The table below lists the mean nearest-neighbour distance and longitudinal speed of sound of 10 crystals that contain sodium. All values were calculated with MACE-MPA-0+D3(BJ) in MACE.

| crystal | mean nearest-neighbour distance (Å) | longitudinal speed of sound (km/s) |
|---|---|---|
| Na2Sb2Te3Se (Pm) | 2.9928 | 3.28 |
| NaSbTeSe (P2/m) | 2.9686 | 3.43 |
| Na4BrCl3 (I4/mmm) | 2.8001 | 4.18 |
| NaLiIn2Se4 (I-4) | 2.5864 | 3.34 |
| NaAl2AgSe4 (I-4) | 2.4738 | 3.62 |
| NaLiS2 (P3m1) | 2.4151 | 4.90 |
| K5NaSb2O8 (P2) | 2.2150 | 4.92 |
| NaLiTa2O6 (Fm-3m) | 2.1410 | 7.10 |
| BaNa2MgPNO8 (P3) | 1.7288 | 5.81 |
| NaN3 (R-3m) | 1.5300 | 5.58 |

The longitudinal speed of sound ranges from 3.28 km/s for Na2Sb2Te3Se to 7.10 km/s for NaLiTa2O6. The table shows a tendency for the mean nearest-neighbour distance to decrease as the longitudinal speed of sound increases. NaLiTa2O6 and NaN3 run against this tendency. NaLiTa2O6 has the higher longitudinal speed of sound (7.10 km/s against 5.58 km/s), yet its mean nearest-neighbour distance is larger (2.1410 Å against 1.5300 Å).